Calculations with PBEsol in the unnamed code gave the minimum direct gap and electron affinity of 13 films that contain gallium, which are collected in the table below.

| crystal | crystal structure | film | minimum direct gap (eV) | electron affinity (eV) |
|---|---|---|---|---|
| Al2Ga3Sb4As(100) | Imm2 | 8.6 Å | 0.49 | 4.214 |
| Ga5InP6(010) | Cm | 5.8 Å | 0.56 | 5.129 |
| AlGaIn2As4(010) | Cm | 6.2 Å | 0.59 | 4.748 |
| GaAgBrN(11-20) | R3m | 5.0 Å | 0.80 | 4.840 |
| GaInO3(001) | C2/m | 5.9 Å | 0.80 | 5.873 |
| Ga2O3(001) | C2/m | 16.9 Å | 1.12 | 5.722 |
| GaInS2(100) | Pmn2_1 | 9.4 Å | 1.30 | 4.482 |
| Al2GaP3(11-20) | P3m1 | 7.7 Å | 1.45 | 4.409 |
| ZnGaAgSe3(010) | Cm | 8.0 Å | 1.52 | 4.083 |
| GaP(110) | zinc blende | 9.6 Å | 1.60 | 4.466 |
| Ga2AsP(11-20) | P3m1 | 7.8 Å | 1.74 | 3.880 |
| Ga4BN5(10-10) | – | 14 Å, B at the surface | 1.88 | 4.040 |
| ZnGa2S4(101) | I-42m | 4.6 Å | 2.11 | 4.201 |

The largest electron affinity in the table was that of GaInO3(001) (5.873 eV), and the smallest was that of Ga2AsP(11-20) (3.880 eV). Crystals with a larger minimum direct gap tended to have a smaller electron affinity.

Compared with Al2Ga3Sb4As(100), Ga2O3(001) had a larger minimum direct gap, 1.12 eV against 0.49 eV, and yet a larger electron affinity, 5.722 eV against 4.214 eV, contrary to the tendency. Averaged over the 4 crystals that contain indium, the electron affinity was 5.058 eV, and over the remaining ones 4.428 eV.